Listed below are 11 crystals that contain sulfur together with their static permittivity, electronic permittivity and mean nearest-neighbour distance. These quantities were computed at the PBEsol level, and VASP was used for all calculations.

\begin{tabular}{lrrrr}
\hline
crystal & structure & static relative permittivity & electronic relative permittivity & mean nearest-neighbour distance (Å) \\
\hline
Na2S & antifluorite & 7 & 3.6 & 2.8172 \\
Zn2SeS & P6\_3mc & 10 & 6.7 & 2.3525 \\
MgZnGaAgS4 & I-4 & 9 & 6.0 & 2.3345 \\
Mg6SeS5 & P-62m & 14 & 5.7 & 2.5811 \\
Mg3HgSe2S2 & Cmm2 & 9 & 5.6 & 2.4966 \\
Zn3SnSe2S2 & Cmm2 & 16 & 8.9 & 2.3979 \\
SrCa2S3 & P-3m1 & 12 & 5.1 & 2.8589 \\
Zn3SeS2 & P6\_3mc & 9 & 6.4 & 2.3399 \\
Sr2TeS & P4/mmm & 19 & 5.6 & 3.1654 \\
MgZn2CdS4 & Cm & 9 & 5.5 & 2.3644 \\
MgS & NiAs type & 13 & 5.5 & 2.5940 \\
\hline
\end{tabular}

In most cases, the mean nearest-neighbour distance is smaller where the electronic permittivity is higher. This tendency does not hold for Mg6SeS5 and MgZn2CdS4. Although Mg6SeS5 has the higher electronic permittivity of the two (5.7 against 5.5), its mean nearest-neighbour distance, 2.5811 Å, is larger than that of MgZn2CdS4, 2.3644 Å.